**Density of states near the Fermi level and maximum atomic spin moment for a set of crystals that contain aluminium**

The table covers 9 crystals that contain aluminium. Their density of states near the Fermi level and maximum atomic spin moment were not measured but calculated, using HSE06 as implemented in the unnamed code.

```json
[
  {"crystal": "Al2Ni5Pd", "structure": "I4/mmm", "DOS within 0.2 eV of the Fermi level (states/eV per atom)": 0.216, "max. spin moment of an atom (μB)": 0.6},
  {"crystal": "TiAl5", "structure": "R32", "DOS within 0.2 eV of the Fermi level (states/eV per atom)": 0.300, "max. spin moment of an atom (μB)": 0.8},
  {"crystal": "AlNi7", "structure": "I4/mmm", "DOS within 0.2 eV of the Fermi level (states/eV per atom)": 0.264, "max. spin moment of an atom (μB)": 1.0},
  {"crystal": "TiAlAg2", "structure": "P4/mmm", "DOS within 0.2 eV of the Fermi level (states/eV per atom)": 0.386, "max. spin moment of an atom (μB)": 1.1},
  {"crystal": "Al2CoNi", "structure": "Heusler", "DOS within 0.2 eV of the Fermi level (states/eV per atom)": 0.176, "max. spin moment of an atom (μB)": 1.5},
  {"crystal": "Cr2AlN", "structure": "P6_3/mmc", "DOS within 0.2 eV of the Fermi level (states/eV per atom)": 0.336, "max. spin moment of an atom (μB)": 2.7},
  {"crystal": "AlFeCo2", "structure": "Heusler", "DOS within 0.2 eV of the Fermi level (states/eV per atom)": 0.393, "max. spin moment of an atom (μB)": 3.2},
  {"crystal": "MnAlNi2", "structure": "Heusler", "DOS within 0.2 eV of the Fermi level (states/eV per atom)": 0.190, "max. spin moment of an atom (μB)": 4.1},
  {"crystal": "MnAlCu2", "structure": "Heusler", "DOS within 0.2 eV of the Fermi level (states/eV per atom)": 0.281, "max. spin moment of an atom (μB)": 4.3}
]
```

The table showed no evident trend linking the maximum atomic spin moment to the density of states near the Fermi level. The density of states near the Fermi level ranged from 0.176 states/eV per atom for Al2CoNi to 0.393 states/eV per atom for AlFeCo2. The 4 crystals that contain nickel averaged 0.211 states/eV per atom in density of states near the Fermi level, while all other crystals averaged 0.339 states/eV per atom.